Table of lattice parameter a, density, Fermi velocity and density of states near the Fermi level for crystals of space group I4/mmm

All values of lattice parameter a, density, Fermi velocity and density of states near the Fermi level in this table come from BLYP calculations performed with VASP on 6 crystals of space group I4/mmm.

| crystal | a (Å) | density (g/cm³) | mean Fermi velocity (×10⁵ m/s) | DOS within 0.2 eV of the Fermi level (states/eV per atom) |
|---|---|---|---|---|
| Nb2Ru | 3.271 | 9.0 | 3.8 | 1.04 |
| Ta2Ru | 3.246 | 14.7 | 3.7 | 0.95 |
| Al3Ni | 3.884 | 3.9 | 7.1 | 0.50 |
| Al3Cu | 3.994 | 3.8 | 13.1 | 0.34 |
| HfAl3 | 3.986 | 6.0 | 6.5 | 0.33 |
| TaAl3 | 3.895 | 6.6 | 3.3 | 0.16 |

Among these crystals, Ta2Ru has the highest density, 14.7 g/cm³, and Al3Cu the lowest density, 3.8 g/cm³. Moving to entries with a higher density, one usually finds that the Fermi velocity is lower. One deviation concerns Nb2Ru and TaAl3, where the density is higher for Nb2Ru (9.0 g/cm³, compared with 6.6 g/cm³ for TaAl3) but the Fermi velocity of Nb2Ru (3.8 ×10⁵ m/s) is higher than that of TaAl3 (3.3 ×10⁵ m/s). Volumes from BLYP are usually slightly larger than measured, so the densities are slightly too low.